Here are 15 films with (100) faces that contain silicon. We calculated their surface energy and mean nearest-neighbour distance with MACE-MPA-0, using MACE 0.3.16.

| crystal | crystal structure | film | surface energy (J/m²) | mean nearest-neighbour distance (Å) |
|---|---|---|---|---|
| CoMoSi(100) | Pnma | 12.1 Å | 3.200 | 2.3320 |
| WMoSi4(100) | C2/m | 15.6 Å | 2.222 | 2.5788 |
| ZrSi(100) | Pnma | 13.9 Å | 2.195 | 2.5696 |
| LaOs2Si2(100) | I4/mmm | 4.2 Å | 1.922 | 2.5055 |
| TiSi(100) | Cmmm | 5.4 Å | 1.712 | 2.6606 |
| Ni2SiGe(100) | Pmn2_1 | 5.1 Å | 1.594 | 2.2953 |
| HfNiSi2(100) | Pmn2_1 | 3.8 Å | 1.508 | 2.3934 |
| PtSi(100) | Pnma | 8.5 Å | 1.478 | 2.4075 |
| Ti2SiGe3(100) | C2 | 8.7 Å | 1.399 | 2.5938 |
| ThCu2Si2(100) | P4/nmm | 8.2 Å | 1.264 | 2.5124 |
| YAlSi(100) | Cmcm | 4.0 Å | 1.194 | 2.7070 |
| BaPt4Si4(100) | I4/m | 12.7 Å | 1.171 | 2.4998 |
| La2AlPtSi2(100) | Imm2 | 8.5 Å | 1.127 | 2.6635 |
| CaLi2SiO4(100) | I-42m | 7.5 Å | 1.084 | 1.8117 |
| LaPt2SiGe(100) | P4/nmm | 4.4 Å | 1.023 | 2.5927 |

Which crystal has the largest mean nearest-neighbour distance? That's YAlSi(100), at 2.7070 Å. The smallest belongs to CaLi2SiO4(100), at 1.8117 Å. Compare the surface energy with the mean nearest-neighbour distance. There's no clear pattern in this table.